Maximum zone-centre phonon frequency without LO shift, density, volume per atom and formation energy for a set of crystals that contain potassium

The 8 crystals that contain potassium in the table are listed with their maximum zone-centre phonon frequency without LO shift, density, volume per atom and formation energy. These were obtained from calculations with PET-MAD-S 1.6 in UPET.

| crystal | max. phonon at Γ, no LO shift (cm⁻¹) | density (g/cm³) | volume per atom (Å³) | formation energy (eV/atom) |
|---|---|---|---|---|
| K4TaInCl12 (R-3m) | 373.3 | 2.803 | 28.88 | -1.8788 |
| RbK3F4 (Cmmm) | 270.9 | 2.939 | 19.69 | -2.9437 |
| KNa2SbCl6 (P4/m) | 356.3 | 2.265 | 30.75 | -1.5356 |
| K6Br3N (Fm-3m) | 326.5 | 2.109 | 38.44 | -1.0342 |
| KAgB2H8 (P3m1) | 2530.0 | 1.839 | 13.29 | -0.0679 |
| KNaAgI3 (Pmm2) | 195.3 | 3.920 | 38.88 | -1.2377 |
| KGaIn2 (F-43m) | 172.3 | 5.235 | 26.84 | 0.0002 |
| K4TaGaCl12 (R-3m) | 373.5 | 2.774 | 27.68 | -1.8649 |

In most cases, a crystal whose maximum zone-centre phonon frequency without LO shift is higher has a lower density. K4TaInCl12 and K6Br3N run against this tendency. K4TaInCl12 has the higher maximum zone-centre phonon frequency without LO shift, 373.3 cm⁻¹ against 326.5 cm⁻¹, but its density, 2.803 g/cm³, is higher than the 2.109 g/cm³ of K6Br3N. The density ranges from 1.839 g/cm³ for KAgB2H8 to 5.235 g/cm³ for KGaIn2.